**Point defects in crystals that contain palladium: density of states near the Fermi level and distance to the site's neighbours**

Here we list density of states near the Fermi level and distance to the site's neighbours for 6 point defects in crystals that contain palladium. The calculations used HSEsol and were run in the unnamed code.

```
crystal      crystal structure                      defect  DOS within 0.4 eV of the Fermi level (states/eV per atom)  mean distance to neighbours (Å)
Pd2Si                    P-62m  Cu-doped, cell of 27 atoms                                                      0.137                            2.431
Cu3Pd               Cu3Au type                     3.7% Au                                                      0.238                            2.655
TaPd3                   I4/mmm  Ag-doped, cell of 36 atoms                                                      0.271                            2.774
Cu2AuPd6Sn3               Pmmm                      25% Ga                                                      0.318                            2.798
ScInPdPt                 F-43m  Cd-doped, cell of 32 atoms                                                      0.378                            2.823
Pd                         fcc  Ti-doped, cell of 27 atoms                                                      1.087                            2.692
```

Ti-doped Pd has the highest density of states near the Fermi level in the table, 1.087 states/eV per atom. Cu-doped Pd2Si has the lowest density of states near the Fermi level, 0.137 states/eV per atom. Sorting by distance to the site's neighbours roughly sorts by density of states near the Fermi level too. Crystals with a larger distance to the site's neighbours mostly have a higher density of states near the Fermi level. One exception is Cu2AuPd6Sn3 with 25% Ga. It has a larger distance to the site's neighbours than Ti-doped Pd (2.798 Å against 2.692 Å), but its density of states near the Fermi level is lower (0.318 states/eV per atom against 1.087 states/eV per atom).